Crystals that contain carbon, density and mean nearest-neighbour distance

The numbers in this table are calculated, not measured: density and mean nearest-neighbour distance for 6 crystals that contain carbon, from PET-OMat-S runs in UPET 0.3.1. Mean atomic mass comes straight from the formula, not from the calculations.

```
crystal     structure  density (g/cm³)  mean atomic mass (u)  mean nearest-neighbour distance (Å)
Ta3NbC3           R3m            12.74                 95.97                                2.194
Hf2TaNb2C5       C2/m            11.05                 78.38                                2.259
Zr4As4C        I4/mmm             4.71                 75.18                                2.527
Si4Ge5Sn2C       P3m1             4.50                 60.41                                2.344
Si2SnC         Pmn2_1             4.28                 46.72                                2.086
TiMoCN           P3m1             6.84                 42.46                                2.155
```

Of all crystals in the table, Ta3NbC3 has the highest density (12.74 g/cm³) and Si2SnC the lowest density (4.28 g/cm³). Density and mean atomic mass tend to go up together here: where the density is higher, the mean atomic mass is mostly higher as well. Compare TiMoCN with Si4Ge5Sn2C: density is 6.84 g/cm³ and 4.50 g/cm³, mean atomic mass is 42.46 u and 60.41 u. So TiMoCN has the higher density but the lower mean atomic mass. Si4Ge5Sn2C has the heavier atoms, yet it is less dense than TiMoCN. The reason is that they take up more room, 22.3 Å³ per atom against 10.3 Å³, and density is mean atomic mass divided by volume per atom.